**Work function and net spin moment per atom of films that contain oxygen**

Here the work function and net spin moment per atom of 7 films that contain oxygen are shown. Each value was calculated in SIESTA 5.4.2, with PBEsol as the method. For the relaxation of the crystal structures, which was done before these calculations, r2SCAN had been used.

\begin{tabular}{lrrrr}
\hline
crystal & crystal structure & film & work function (eV) & net moment per atom (μB) \\
\hline
La2CoCuO6(11-20) & R-3 & 10.9 Å & 5.20 & 0.18 \\
VO2(101) & P4\_2/mnm & 9.5 Å & 4.75 & 0.33 \\
NbCrO4(100) & I-4m2 & 5.8 Å & 4.62 & 0.46 \\
Ba2FeBiO6(110) & Fm-3m & 11.7 Å & 4.23 & 0.30 \\
TiFeO3(0001) & R-3 & 9.2 Å & 3.95 & 0.80 \\
Sr2FeO3(010) & Immm & 7.6 Å & 1.81 & 0.56 \\
Sr2VO4(001) & I4/mmm & 6.3 Å & 1.29 & 0.11 \\
\hline
\end{tabular}

The largest net spin moment per atom in the table is found for TiFeO3(0001) (0.80 μB), and the smallest net spin moment per atom for Sr2VO4(001) (0.11 μB). No clear relation between net spin moment per atom and work function can be seen in this table. For the 3 crystals that contain iron, the net spin moment per atom averages 0.55 μB. The remaining crystals average 0.27 μB.